10 crystals of the CdI2 type with their mean nearest-neighbour distance and lattice parameter c, calculated with PET-OMat-S in UPET 0.3.1.

\begin{tabular}{lrr}
\hline
crystal & mean nearest-neighbour distance (Å) & c (Å) \\
\hline
Ta2C & 2.194 & 4.97 \\
Nb2C & 2.204 & 5.02 \\
VFe2 & 2.450 & 6.33 \\
Co2Ni & 2.460 & 6.09 \\
Ni2Cu & 2.478 & 6.15 \\
Ni2Pd & 2.506 & 6.23 \\
Nb2Si & 2.578 & 5.58 \\
NiTe2 & 2.596 & 5.25 \\
RhTe2 & 2.666 & 5.46 \\
Nb2Ge & 2.667 & 5.79 \\
\hline
\end{tabular}

Mean nearest-neighbour distance ranges from 2.194 Å for Ta2C to 2.667 Å for Nb2Ge. Here, knowing lattice parameter c says little about mean nearest-neighbour distance. In Nb2C 2.204 Å, Nb2Si 2.578 Å, Nb2Ge 2.667 Å, one element moves down its group and mean nearest-neighbour distance rises at each step.